**Effective hole mass and band gap for a set of crystals of space group Cm that contain carbon**

The following 10 crystals of space group Cm that contain carbon were calculated with PBEsol, using the unnamed plane-wave code. For each crystal the table shows the effective hole mass and band gap.

```
crystal	hole mass (mₑ)	band gap (eV)
Si4SnC5	0.62	0.9
CuAg2SeC3S2N3	0.62	1.9
ZrHfSi2C4	2.04	0.5
Ge2SnC3	0.32	1.3
Si8SnC3	0.32	0.3
ZrHf3Si4C8	1.51	0.6
ZrSiC2	1.55	0.4
La4C4S3O	2.24	1.8
Si5SnC6	0.52	0.8
Zr3HfSi4C8	1.81	0.5
```

The band gap ranges from 0.3 eV for Si8SnC3 to 1.9 eV for CuAg2SeC3S2N3. We see no clear trend connecting the band gap to the effective hole mass here. The 7 crystals that contain silicon have a mean band gap of 0.6 eV, compared with 1.7 eV for the others. Whether all of these crystals can be made is not something these calculations show, and some of them exist only on paper.